**Change in volume per atom and distance to the site's neighbours of boron-doped crystals that contain tin**

The following table collects calculated change in volume per atom and distance to the site's neighbours for 10 boron-doped crystals that contain tin. We obtain them with PBE in VASP.

| crystal | crystal structure | defect | change in volume (%) | mean distance to neighbours (Å) |
|---|---|---|---|---|
| Si5Sn | P3m1 | B-doped, cell of 24 atoms | −4.1 | 2.19 |
| Ge2Sn | P-3m1 | B-doped, cell of 24 atoms | −4.1 | 2.23 |
| SiGe2Sn | R3m | B-doped, cell of 28 atoms | −3.6 | 2.19 |
| GeSn4C3 | P-43m | B-doped, cell of 32 atoms | −3.3 | 2.22 |
| Si2GeSn | P3m1 | B-doped, cell of 36 atoms | −2.7 | 2.23 |
| Mg2SiSnN4 | I-4 | B-doped, cell of 32 atoms | −1.8 | 1.62 |
| Mg2GeSnO6 | R3 | B-doped, cell of 40 atoms | 1.3 | 2.02 |
| Si4GeSnC4 | Cm | B-doped, cell of 30 atoms | 1.4 | 2.01 |
| Si5SnC6 | R3 | B-doped, cell of 24 atoms | 1.9 | 2.03 |
| Mg6SnPbO2 | Fm-3m | B-doped, cell of 30 atoms | 3.3 | 2.29 |

The data give no clear link between the distance to the site's neighbours and the change in volume per atom.